## Calculated distance to the site's neighbours and change in volume per atom of point defects in crystals that contain nitrogen

The table gives distance to the site's neighbours and change in volume per atom for 8 point defects in crystals that contain nitrogen, calculated with PET-MAD-S 1.6 in UPET 0.3.1.

| crystal | crystal structure | defect | mean distance to neighbours (Å) | change in volume (%) |
|---|---|---|---|---|
| Zr2HfN3 | P-3m1 | 8.33% Nb | 2.2616 | -0.65 |
| NbN | WC type | 12.5% Zn | 2.2605 | -1.51 |
| Sc2AlIn3N6 | P3m1 | Ti-doped, cell of 36 atoms | 2.1415 | -0.57 |
| NbMoCN | P3m1 | P-doped, cell of 36 atoms | 2.4129 | 2.31 |
| Sc4InN3 | P6_3/mmc | Zr-doped, cell of 48 atoms | 2.1778 | 0.21 |
| W2Mo3N5 | P-6m2 | 6.67% P | 2.3778 | 3.66 |
| TaNbCN | Pmm2 | 25% O | 2.2780 | -0.08 |
| Sc2AlN3 | I4/mmm | 16.7% Se | 2.7283 | 35.49 |

The change in volume per atom and the distance to the site's neighbours broadly rise together in this table. Not every pair follows the tendency. Ti-doped Sc2AlIn3N6 has a larger change in volume per atom than NbN with 12.5% Zn (-0.57 % and -1.51 %), but its distance to the site's neighbours is smaller (2.1415 Å and 2.2605 Å).

Among the crystals, the 3 that contain scandium average 11.71 % in change in volume per atom. The others average 0.75 %. Sc2AlN3 with 16.7% Se has the largest change in volume per atom in the table, at 35.49 %, and NbN with 12.5% Zn the smallest, at -1.51 %.